Effective hole mass and electron affinity of sheets that contain sulfur

For 7 sheets that contain sulfur, the effective hole mass and electron affinity were calculated with LDA, using PySCF 2.15.1, and the results are collected in the following table. Before the present calculations, all structures were relaxed with PBE+D3(BJ).

| crystal | form | hole mass (mₑ) | electron affinity (eV) |
|---|---|---|---|
| WSeS | 2 layers | 0.7 | 3.39 |
| Bi2S3 | 2 layers | 1.0 | 4.75 |
| Pt3SnS8 | 2 layers | 0.8 | 4.94 |
| PtSnS4 | 3 layers | 0.8 | 4.98 |
| HfS3 | 2 layers | 0.5 | 5.28 |
| Sn2SeS3 | single layer | 0.4 | 5.55 |
| SnS2 | 4 layers | 1.7 | 5.78 |

The largest effective hole mass is found for SnS2 and the smallest for Sn2SeS3. Knowing the electron affinity of a crystal in this table does not allow a reliable estimate of its effective hole mass.